**The lattice parameter a, elastic constant C12 and elastic constant C33 of crystals of space group R-3 that contain ruthenium**

We calculate the lattice parameter a, elastic constant C12 and elastic constant C33 of 6 crystals of space group R-3 that contain ruthenium with PBEsol in the unnamed code, and the following table reports the results.

```
crystal     a (Å)  C12 (GPa)  C33 (GPa)
Ca2LaRuO6   5.882      111.3      180.4
Ba2LaRuO6   6.049      136.1      172.8
Al6Ru       7.228       96.4      201.7
Ba2SrRuSe6  7.825       53.7       49.7
Ba2SrRuO6   6.060      110.3      154.1
Sr2LaRuO6   5.996      110.0      179.5
```

As a rule, though not without exception, the crystals with the larger lattice parameter a show the lower elastic constant C12. Ba2LaRuO6 and Ca2LaRuO6 depart from the trend. With a lattice parameter a of 6.049 Å, Ba2LaRuO6 exceeds Ca2LaRuO6 (5.882 Å), yet the elastic constant C12 of Ba2LaRuO6, 136.1 GPa, is higher than that of Ca2LaRuO6, 111.3 GPa. In the series Ca2LaRuO6 5.882 Å, Sr2LaRuO6 5.996 Å, Ba2LaRuO6 6.049 Å, one element descends its group and the lattice parameter a climbs with every substitution. Among these crystals, Ba2SrRuSe6 has the largest lattice parameter a, 7.825 Å, and Ca2LaRuO6 the smallest, 5.882 Å. Averaged over the 3 crystals that contain lanthanum, the lattice parameter a is 5.976 Å. For the rest of the table it is 7.038 Å.

Calculations of this kind do not show whether all of these crystals can be made. Some of them exist only on paper.